**Computed density and formation energy for crystals that contain gold**

The table below lists the density and formation energy of 14 crystals that contain gold, all calculated with SevenNet-0 in SevenNet.

```
crystal        structure  density (g/cm³)  formation energy (eV/atom)
YTlAgAuO4          P-6m2            8.018                      −1.387
InAg2Au           P4/mmm           11.566                      −0.106
Ni5Au3            I4/mmm           13.392                       0.135
InCu4Au            F-43m           10.872                      −0.002
Al2Cu2Ag2Au3        P3m1           11.453                      −0.152
Au3Pt         Cu3Au type           18.748                       0.019
AuPbO2          P6_3/mmc            9.525                      −0.630
Ba2Au3Sb3O8          R32            8.285                      −1.058
TiCu2Au            F-43m           10.554                      −0.172
MgAuPt4              P-6           17.180                      −0.316
NiAuPd4Sn2          Pmmm           11.604                      −0.366
ScGaAu2Se4         P-3m1            6.527                      −0.712
Au2P3               C2/m            8.266                      −0.145
YTlAgAuO4           P3m1            8.009                      −1.387
```

The density ranges from 6.527 g/cm³ for ScGaAu2Se4 up to 18.748 g/cm³ for Au3Pt. If you sort the crystals by formation energy, the density generally climbs along with it, if not at every single step. InCu4Au goes against this: its formation energy is higher than that of MgAuPt4 (−0.002 eV/atom against −0.316 eV/atom), yet its density is lower (10.872 g/cm³ against 17.180 g/cm³). If we split the table, the 4 crystals that contain oxygen come to a mean density of 8.459 g/cm³, against 12.016 g/cm³ for all others.